Listed below are the mean nearest-neighbour distance and work function of 6 films with (10-10) faces, as calculated with LDA in SIESTA 5.4.2.

| crystal | crystal structure | film | mean nearest-neighbour distance (Å) | work function (eV) |
|---|---|---|---|---|
| Na3Bi(10-10) | – | 9 Å, Na at the surface | 2.9943 | 2.8 |
| RhRu2(10-10) | CdI2 type | 11.7 Å | 2.5723 | 4.7 |
| CuSn(10-10) | NiAs type | 14.3 Å | 2.5439 | 4.4 |
| GeSnCl(10-10) | – | 8 Å, H-capped, Cl at the surface | 2.3670 | 6.1 |
| GeSnF(10-10) | – | 8 Å, H-capped, F at the surface | 2.0888 | 7.0 |
| SiC(10-10) | NiAs type | 7.4 Å | 1.9794 | 6.1 |

Crystals with a larger work function mostly have a smaller mean nearest-neighbour distance. This does not hold for RhRu2(10-10) and CuSn(10-10). The work function of RhRu2(10-10) is larger (4.7 eV against 4.4 eV), but its mean nearest-neighbour distance of 2.5723 Å is larger than the 2.5439 Å of CuSn(10-10). Of all crystals here, SiC(10-10) comes out with the smallest mean nearest-neighbour distance, 1.9794 Å. At the other end is Na3Bi(10-10), with 2.9943 Å.